Calculated bulk modulus and Young's modulus for crystals that contain palladium

This entry recorded the bulk modulus and Young's modulus of 8 crystals that contain palladium. All values were calculated at the MACE-MPA-0 level with MACE.

| crystal | bulk modulus (GPa) | Young's modulus (GPa) |
|---|---|---|
| Al3InPd2 (Fmm2) | 96.9 | 88.3 |
| MnPd (CsCl type) | 147.4 | 115.8 |
| NiPdPt2Si2Ge2 (Pm) | 151.8 | 146.8 |
| NiPd7B4 (Cm) | 174.8 | 134.2 |
| FeCo2Ni2Pd3 (Pm) | 175.0 | 202.3 |
| FeCo2Ni3Pd2 (Pm) | 183.5 | 227.0 |
| Pd3Pt2 (C2/m) | 189.8 | 155.9 |
| Pd5Re3 (Pmm2) | 223.0 | 220.7 |

Crystals with a higher bulk modulus tended to have a higher Young's modulus as well. Not every crystal followed this tendency. NiPd7B4, with a bulk modulus of 174.8 GPa, had a higher bulk modulus than NiPdPt2Si2Ge2 (151.8 GPa), yet its Young's modulus of 134.2 GPa was lower than the 146.8 GPa of NiPdPt2Si2Ge2.